We calculated the elastic constant C13, elastic constant C44 and elastic constant C33 of 14 crystals that contain oxygen with SevenNet-0 in SevenNet 0.13.0, and the table summarizes the results.

| crystal | structure | C13 (GPa) | C44 (GPa) | C33 (GPa) |
|---|---|---|---|---|
| La3Si2N3O4 | I-4m2 | 127 | 113 | 205.09 |
| AlGa3O6 | R3 | 121 | 69 | 333.06 |
| Sc3AlO6 | R3 | 116 | 89 | 255.31 |
| HfTaO4 | P-4m2 | 89 | 28 | 253.40 |
| Lu2NbVO8 | I-4 | 89 | 38 | 206.19 |
| MgGeO3 | R-3 | 86 | 69 | 271.79 |
| CaSnO3 | R-3 | 74 | 51 | 168.44 |
| YAgSeO | R3m | 53 | 20 | 75.40 |
| CaHgSO | P6_3mc | 47 | 27 | 120.66 |
| FeSnBi2O6 | R3 | 47 | 30 | 96.84 |
| ZnAgAsO4 | I-4 | 37 | 22 | 45.00 |
| Ca2AuBrO2 | R-3m | 35 | 14 | 118.96 |
| Ba4CdO5 | I4/mmm | 32 | 27 | 87.62 |
| AlAgSeO | R3m | 13 | 5 | 47.01 |

The elastic constant C13 and the elastic constant C44 tend to go together in this table: a higher elastic constant C13 usually comes with a higher elastic constant C44. Compare HfTaO4 with CaSnO3. Although HfTaO4 has the higher elastic constant C13 (89 GPa versus 74 GPa), its elastic constant C44 of 28 GPa is lower than the 51 GPa of CaSnO3. Of all the crystals listed, La3Si2N3O4 has the highest elastic constant C13, at 127 GPa. The lowest value belongs to AlAgSeO, at 13 GPa. Of the crystals in the table, 3 contain silver. Their mean elastic constant C13 is 34 GPa, while the others average 78 GPa.